## Fermi velocity, maximum zone-centre phonon frequency without LO shift and c-axis product of resistivity and mean free path of crystals of three elements

Table of Fermi velocity, maximum zone-centre phonon frequency without LO shift and c-axis product of resistivity and mean free path for 9 crystals of three elements. The calculations were done in the unnamed code with r2SCAN.

| crystal | structure | mean Fermi velocity (×10⁵ m/s) | max. phonon at Γ, no LO shift (cm⁻¹) | c-axis product of resistivity and mean free path (×10⁻¹⁶ Ω m²) |
|---|---|---|---|---|
| TiAlAg | I4mm | 4.177 | 311.55 | 20.1 |
| In2SbP | R-3m | 7.850 | 186.46 | 14.3 |
| Ag2RhIr | P3m1 | 4.105 | 220.87 | 14.0 |
| NiCu2Pt | I4/mmm | 3.594 | 247.56 | 10.1 |
| AlCuAg | P3m1 | 9.587 | 291.95 | 9.2 |
| AlNiCu | P3m1 | 5.190 | 350.11 | 8.1 |
| InCuAu2 | I4/mmm | 13.952 | 155.66 | 7.9 |
| WMoN2 | P3m1 | 3.787 | 724.50 | 6.9 |
| TaNbW2 | P4/mmm | 6.718 | 240.24 | 6.5 |

C-axis product of resistivity and mean free path and Fermi velocity look unrelated in this set, at least as far as we can tell from the table.